## Results for single layers that contain chlorine: mean nearest-neighbour distance, band gap and energy above the bulk

The following 8 single layers that contain chlorine are shown with mean nearest-neighbour distance, band gap and energy above the bulk. The calculations used r2SCAN+rVV10 and were run in VASP.

<table>
<tr><th>crystal</th><th>mean nearest-neighbour distance (Å)</th><th>band gap (eV)</th><th>energy above the bulk (J/m²)</th></tr>
<tr><td>CoCl2</td><td>2.43</td><td>1.51</td><td>0.2</td></tr>
<tr><td>CrCl3</td><td>2.34</td><td>2.53</td><td>0.2</td></tr>
<tr><td>Mg3ICl5</td><td>2.54</td><td>5.82</td><td>0.1</td></tr>
<tr><td>Sc2CCl2</td><td>2.44</td><td>1.16</td><td>0.2</td></tr>
<tr><td>ZrNCl</td><td>2.34</td><td>2.20</td><td>0.2</td></tr>
<tr><td>Bi2BrClO2</td><td>2.58</td><td>2.96</td><td>0.4</td></tr>
<tr><td>CrClO</td><td>2.09</td><td>1.55</td><td>0.2</td></tr>
<tr><td>YCl</td><td>2.77</td><td>0.00</td><td>0.2</td></tr>
</table>

Sorting these crystals by energy above the bulk gives no clear order in band gap.